For 11 point defects in crystals that contain phosphorus, the defect formation energy and maximum shift of a host atom were calculated with r2SCAN in VASP 6.6.1. The results follow.

| crystal | crystal structure | defect | defect formation energy (eV) | max. shift of a host atom (Å) |
|---|---|---|---|---|
| Ga5As4P | R3m | As vacancy (site 1 of 4), cell of 29 atoms | 3.7 | 0.33 |
| AlP | Pa-3 | Al vacancy, cell of 31 atoms | 4.2 | 0.54 |
| B6P | R-3m | P vacancy, cell of 27 atoms | 6.6 | 0.08 |
| GaP | R-3m | H interstitial, cell of 29 atoms | 1.9 | 0.60 |
| Ir2P | antifluorite | Ir vacancy, cell of 23 atoms | 0.8 | 0.06 |
| Ga6PN5 | P3m1 | N vacancy (site 1 of 5), cell of 35 atoms | 4.2 | 0.18 |
| Al4In2P5N | Cm | P-on-Al antisite (site 3 of 4), cell of 24 atoms | 2.9 | 0.13 |
| Al4InAs2P3 | R3m | Al-on-As antisite (site 1 of 2), cell of 30 atoms | 4.2 | 0.15 |
| Nb2AsP | Cc | Li interstitial, cell of 33 atoms | 0.9 | 0.16 |
| SrCuP | P6_3/mmc | Cu-on-P antisite, cell of 24 atoms | 3.5 | 0.13 |
| BPO4 | I-4 | Li interstitial, cell of 31 atoms | 2.8 | 0.08 |

The largest maximum shift of a host atom in the table belongs to the H interstitial in GaP (0.60 Å), the smallest to the Ir vacancy in Ir2P (0.06 Å). The maximum shift of a host atom and the defect formation energy show no evident connection here. All defects are taken as neutral, and their energies are for atoms exchanged with the pure elements.